Calculated mean nearest-neighbour distance, longitudinal speed of sound and estimated Vickers hardness for crystals that contain antimony

The table lists 12 crystals that contain antimony with their mean nearest-neighbour distance, longitudinal speed of sound and estimated Vickers hardness. I calculated all values with PET-OMAD-S+D3(BJ) in UPET.

| crystal | structure | mean nearest-neighbour distance (Å) | longitudinal speed of sound (km/s) | estimated Vickers hardness (GPa) |
|---|---|---|---|---|
| AlIn3Sb4 | Pmm2 | 2.7115 | 3.74 | 3.3 |
| AlIn2Sb3 | C222_1 | 2.6885 | 3.77 | 3.3 |
| In6Sb2As3P | P31m | 2.6008 | 3.84 | 3.3 |
| GaInSb2 | Ima2 | 2.6635 | 3.71 | 3.5 |
| Al2GaIn3Sb6 | Cm | 2.6681 | 3.86 | 3.6 |
| In6SbAs3P2 | P31m | 2.5746 | 4.07 | 3.7 |
| Al2SbAs | P3m1 | 2.5050 | 4.94 | 4.4 |
| Al8Sb6AsP | Amm2 | 2.5142 | 4.89 | 4.5 |
| Al4SbAs3 | R3m | 2.4562 | 5.24 | 4.9 |
| Ga2SbAs | P-4m2 | 2.4923 | 4.35 | 5.1 |
| Ga3SbAsP | Imm2 | 2.4266 | 4.66 | 5.3 |
| GaB2Sb2As | Imm2 | 2.1815 | 5.29 | 8.7 |

Where the mean nearest-neighbour distance is larger, the estimated Vickers hardness is usually lower. I note an exception in Al2GaIn3Sb6 and In6Sb2As3P. The mean nearest-neighbour distance is 2.6681 Å for Al2GaIn3Sb6 and 2.6008 Å for In6Sb2As3P, and the estimated Vickers hardness is 3.6 GPa and 3.3 GPa, so the estimated Vickers hardness of Al2GaIn3Sb6 is higher.